Table of volume per atom, density and formation energy for crystals that contain titanium

This table covers 10 crystals that contain titanium. It gives their volume per atom, density and formation energy, calculated with SevenNet-0. The program was SevenNet.

| crystal | structure | volume per atom (Å³) | density (g/cm³) | formation energy (eV/atom) |
|---|---|---|---|---|
| HfTi2GeO8 | Pm | 17.697 | 3.713 | −2.797 |
| Ti3SiO8 | Immm | 9.955 | 4.166 | −2.919 |
| Ti2N | rutile | 12.442 | 4.882 | −1.405 |
| NaLaTi2O6 | Amm2 | 12.019 | 4.886 | −3.078 |
| ZrTi5N6 | C2/m | 10.042 | 5.713 | −1.754 |
| Ba2HfTiO6 | Amm2 | 14.296 | 6.934 | −3.277 |
| TiMoN | I4_1md | 12.471 | 7.005 | −0.959 |
| TiCo2 | cubic Laves | 12.260 | 7.483 | −0.355 |
| Hf2Ti3N5 | I4/mmm | 10.539 | 8.991 | −1.793 |
| Hf2TiN2O | I4/mmm | 11.214 | 11.078 | −1.984 |

There is no clear link between the density and the volume per atom in these data. We use one relation throughout. Density in g/cm³ is 1.6605 times the mean atomic mass in u, divided by the volume per atom in Å³. The volume per atom is largest for HfTi2GeO8, 17.697 Å³, and smallest for Ti3SiO8, 9.955 Å³.